# Crystals that contain strontium, with calculated volume per atom, density of states near the Fermi level, formation energy and band gap

Calculated data: volume per atom, density of states near the Fermi level, formation energy and band gap of 13 crystals that contain strontium. Method: AM05. Program: SIESTA.

\begin{tabular}{lrrrr}
\hline
crystal & volume per atom (Å³) & DOS within 0.2 eV of the Fermi level (states/eV per atom) & formation energy (eV/atom) & band gap (eV) \\
\hline
SrZrAg2Sn2 (R3m) & 25.3 & 0.194 & -0.2966 & 0.000 \\
SrGa3Pt (I4mm) & 20.2 & 0.403 & -0.6810 & 0.000 \\
Sr2NbSnO6 (P4/mmm) & 13.8 & 0.406 & -2.5334 & 0.000 \\
SrLa (CsCl type) & 42.2 & 1.657 & 0.1793 & 0.000 \\
SrAg5 (P6/mmm) & 21.1 & 0.397 & -0.1825 & 0.000 \\
SrHfCuO4 (I4mm) & 12.3 & 0.102 & -2.4363 & 0.000 \\
SrCu4TeC (R3m) & 16.3 & 0.324 & 0.1951 & 0.000 \\
SrAl2SnO6 (P4/mmm) & 10.4 & 0.272 & -2.4364 & 0.000 \\
SrMnNO2 (P4/mmm) & 11.0 & 0.327 & -1.6424 & 0.000 \\
SrLa (Cmmm) & 41.8 & 1.595 & 0.1221 & 0.000 \\
SrLa (WC type) & 42.0 & 1.620 & 0.1084 & 0.000 \\
Sr2TiNbO6 (I4/m) & 12.5 & 0.205 & -3.1640 & 0.000 \\
SrMgH4 (P4/mmm) & 12.5 & 0.056 & -0.2886 & 0.000 \\
\hline
\end{tabular}

SrLa (CsCl type) has the largest volume per atom in the table, 42.2 Å³. SrAl2SnO6 has the smallest volume per atom, 10.4 Å³. Formation energy and volume per atom tend to rise together. Where the formation energy is higher, the volume per atom is mostly larger. SrCu4TeC goes against this: its formation energy is higher than that of SrZrAg2Sn2 (0.1951 eV/atom against −0.2966 eV/atom), yet its volume per atom is smaller (16.3 Å³ against 25.3 Å³). SrMnNO2 and Sr2NbSnO6 also break the trend. SrMnNO2 has the higher formation energy (−1.6424 eV/atom against −2.5334 eV/atom), but its volume per atom of 11.0 Å³ is smaller than the 13.8 Å³ of Sr2NbSnO6.